The table lists the gap between filled and empty levels, defect formation energy, maximum shift of a host atom and outward shift of the neighbours of 8 point defects in crystals that contain phosphorus, calculated with PBEsol in VASP 6.6.1.

| crystal | crystal structure | defect | gap between filled and empty levels (eV) | defect formation energy (eV) | max. shift of a host atom (Å) | mean outward shift of neighbours (Å) |
|---|---|---|---|---|---|---|
| Al2Ga3P5 | R3m | Ga-on-Al antisite (site 1 of 2), cell of 30 atoms | 1.41 | 0.3 | 0.0 | -0.01 |
| Ga3AsP2 | I-4m2 | Ga vacancy (next to 4 P), cell of 29 atoms | 0.00 | 4.2 | 0.2 | -0.19 |
| Ga2AsP | R3m | As vacancy, cell of 27 atoms | 0.00 | 3.1 | 0.5 | -0.26 |
| K4ZnAsP | R3m | P-on-As antisite, cell of 28 atoms | 0.87 | 0.1 | 0.1 | -0.07 |
| TiCdAsP | R3m | As-on-P antisite, +1% biaxial strain in the (0001) plane, cell of 32 atoms | 0.53 | 0.2 | 0.1 | 0.08 |
| Al5GaP6 | P31m | Ga-on-Al antisite (site 1 of 2), cell of 36 atoms | 1.60 | 0.4 | 0.0 | -0.01 |
| GaIn2SbP2 | P3m1 | P vacancy (site 4 of 4), cell of 35 atoms | 0.00 | 2.3 | 0.8 | -0.07 |
| BP | zinc blende | P-on-B antisite, cell of 32 atoms | 0.00 | 4.3 | 0.2 | 0.22 |

A larger maximum shift of a host atom is mostly accompanied by a smaller gap between filled and empty levels in this table. The defects are treated as neutral. Defect energies are given with respect to exchange of atoms with the pure elements.